# Exercise: density of states near the Fermi level and formation energy for a set of crystals of space group P-6m2

The density of states near the Fermi level and formation energy of 13 crystals of space group P-6m2 appear in the table that follows. They come from calculations with PBEsol, carried out in CP2K.

\begin{tabular}{lrr}
\hline
crystal & DOS within 0.2 eV of the Fermi level (states/eV per atom) & formation energy (eV/atom) \\
\hline
LaCdGe & 0.61 & -0.566 \\
TiNb2N3 & 0.38 & -1.440 \\
W2SiB & 0.59 & -0.077 \\
NbIr6Mo & 0.47 & -0.486 \\
ZrTiN2 & 0.27 & -1.894 \\
Ta3MoN4 & 0.37 & -1.208 \\
Sc2MoN2O2 & 0.39 & -1.896 \\
Pt4GeSn & 0.54 & -0.161 \\
Pt4GePb & 0.61 & 0.081 \\
CuAuSn2 & 0.34 & -0.082 \\
CaAlSi & 0.33 & -0.382 \\
Cu2PBrN2 & 0.26 & 0.618 \\
TaCu2BrN2 & 0.75 & -0.244 \\
\hline
\end{tabular}

The formation energy does not follow the density of states near the Fermi level in any obvious way here. Taking the 3 crystals that contain germanium on their own, we find a mean density of states near the Fermi level of 0.59 states/eV per atom. For the remainder the mean is 0.41 states/eV per atom. The highest density of states near the Fermi level in the table belongs to TaCu2BrN2, at 0.75 states/eV per atom, and the lowest to Cu2PBrN2, at 0.26 states/eV per atom. Calculations of this kind do not show whether all of these crystals can be made, and some of them exist only on paper.